**A comparison of formation energy and minimum direct gap across crystals that contain zirconium**

The table below lists the formation energy and minimum direct gap of 10 crystals that contain zirconium, as calculated with LDA in CP2K 2026.2. It should be kept in mind that the mean atomic mass is determined by the formula, not by the calculations.

\begin{tabular}{lrrr}
\hline
crystal & formation energy (eV/atom) & mean atomic mass (u) & minimum direct gap (eV) \\
\hline
ZrTiS4 (P2\_1/m) & -1.60 & 44.6 & 0.3 \\
ZrO2 (fluorite) & -3.81 & 41.1 & 3.8 \\
ZrGeO4 (Cmmm) & -2.77 & 38.0 & 1.3 \\
Zr2TiO6 (P-3m1) & -3.58 & 36.3 & 2.1 \\
ZrO2 (C2/m) & -3.70 & 41.1 & 4.6 \\
ZrSiC2 (R3m) & 0.05 & 35.8 & 0.9 \\
Cs2ZrF6 (P-3m1) & -3.64 & 52.3 & 7.0 \\
ZrS2 (P2\_1/c) & -1.76 & 51.8 & 0.8 \\
Zr2SeS3 (P3m1) & -1.68 & 59.6 & 0.9 \\
ZrH4 (Cmcm) & -0.36 & 19.1 & 1.2 \\
\hline
\end{tabular}

- The table shows a broad inverse tendency: where the formation energy is higher, the minimum direct gap is usually smaller.
- One departure concerns ZrH4 and ZrS2. With a formation energy of −0.36 eV/atom, ZrH4 exceeds ZrS2 (−1.76 eV/atom), while its minimum direct gap, at 1.2 eV, is larger than that of ZrS2, at 0.8 eV.
- The comparison of ZrSiC2 with ZrTiS4 likewise departs from the trend. Here ZrSiC2 exhibits the higher formation energy (0.05 eV/atom versus −1.60 eV/atom), yet its minimum direct gap of 0.9 eV is larger than the 0.3 eV found for ZrTiS4.
- Although the formation energy of Zr2TiO6 (−3.58 eV/atom) is close to that of Cs2ZrF6 (−3.64 eV/atom), their minimum direct gap differs markedly: 2.1 eV against 7.0 eV.